Below are the Young's modulus, volume per atom and bulk modulus of 17 crystals of space group P4/mmm that contain hydrogen. They were calculated with PET-OMAD-S. The program was UPET. The formula of each crystal gives its mean atomic mass. No calculation is involved in that value.

| crystal | Young's modulus (GPa) | volume per atom (Å³) | bulk modulus (GPa) | mean atomic mass (u) |
|---|---|---|---|---|
| K2HCl | 24.8 | 27.9 | 16.0 | 29 |
| K2HF | 34.1 | 19.9 | 20.7 | 25 |
| TiNbH4 | 64.7 | 7.3 | 157.8 | 24 |
| Ca2AsH | 79.0 | 21.2 | 47.5 | 39 |
| KNaH2 | 31.0 | 18.3 | 16.4 | 16 |
| Mg2AsH | 86.9 | 16.0 | 57.2 | 31 |
| CsRbH2 | 20.0 | 28.5 | 13.1 | 55 |
| Zn2AsH | 79.8 | 13.8 | 83.6 | 52 |
| Na2HF | 62.0 | 13.0 | 29.9 | 16 |
| LiNiH2 | 223.4 | 6.1 | 131.1 | 17 |
| NaLiH2 | 57.9 | 11.1 | 35.8 | 8 |
| RbLiH2 | 29.3 | 18.9 | 16.8 | 24 |
| Cs2HF | 23.4 | 27.7 | 18.0 | 71 |
| LiZnH2 | 61.8 | 9.0 | 49.4 | 19 |
| RbKH2 | 24.0 | 24.2 | 14.3 | 32 |
| Cd2AsH | 64.6 | 17.8 | 70.8 | 75 |
| LuTiH4 | 146.6 | 8.4 | 103.8 | 38 |

The table shows a tendency. The volume per atom mostly falls as the bulk modulus grows. Cd2AsH and NaLiH2 go against this tendency. The bulk modulus of Cd2AsH is higher, at 70.8 GPa against 35.8 GPa. Yet its volume per atom is larger, at 17.8 Å³ against 11.1 Å³. Ca2AsH and KNaH2 form another exception. Ca2AsH has the higher bulk modulus, at 47.5 GPa against 16.4 GPa. Yet its volume per atom is larger, at 21.2 Å³ against 18.3 Å³. CsRbH2 has the largest volume per atom in the table, at 28.5 Å³. LiNiH2 has the smallest, at 6.1 Å³.